Substitution energy and maximum atomic spin moment of point defects in crystals that contain platinum

For 10 point defects in crystals that contain platinum, the table gives the substitution energy and maximum atomic spin moment that PBEsol calculations in VASP yield.

| crystal | crystal structure | defect | substitution energy (eV) | max. spin moment of an atom (μB) |
|---|---|---|---|---|
| Cs2PtH6 | Fm-3m | Cr-doped, cell of 36 atoms | 4.736 | 2.052 |
| MnPt3 | Cu3Au type | Pd-doped, cell of 32 atoms | 0.166 | 3.704 |
| AlPt | P2_13 | Fe-doped, cell of 32 atoms | 1.966 | 1.746 |
| Pt2Si | Fmmm | Fe-doped, +1.2% biaxial strain in the (110) plane, cell of 24 atoms | 1.249 | 0.636 |
| Al2CoPt | P4/mmm | Fe-doped, cell of 32 atoms | 0.233 | 0.800 |
| Co3Ni3Pt2 | Pmmm | Mn-doped, cell of 32 atoms | -0.356 | 3.291 |
| MnPt | P4/mmm | V-doped, cell of 32 atoms | -0.257 | 3.486 |
| Hg2Pt | P4/mmm | Co-doped, cell of 24 atoms | 0.903 | 0.638 |
| FeCo3Ni3Pt | P-4m2 | Mn-doped, cell of 32 atoms | -0.067 | 2.994 |
| AuPt3 | Cu3Au type | Co-doped, cell of 32 atoms | -0.234 | 2.113 |

The substitution energy ranges from -0.356 eV for Mn-doped Co3Ni3Pt2 to 4.736 eV for Cr-doped Cs2PtH6. As a rule, the maximum atomic spin moment is smaller where the substitution energy is higher. The tendency does not hold for Cr-doped Cs2PtH6 and Co-doped Hg2Pt. Although Cr-doped Cs2PtH6 has a higher substitution energy (4.736 eV against 0.903 eV), its maximum atomic spin moment is larger than that of Co-doped Hg2Pt (2.052 μB against 0.638 μB). Pd-doped MnPt3 and Mn-doped Co3Ni3Pt2 also break the tendency: Pd-doped MnPt3 has the higher substitution energy, 0.166 eV against -0.356 eV, but its maximum atomic spin moment of 3.704 μB is larger than the 3.291 μB of Mn-doped Co3Ni3Pt2.

The calculations treat the defects as neutral and take the pure elements as the source and sink of exchanged atoms.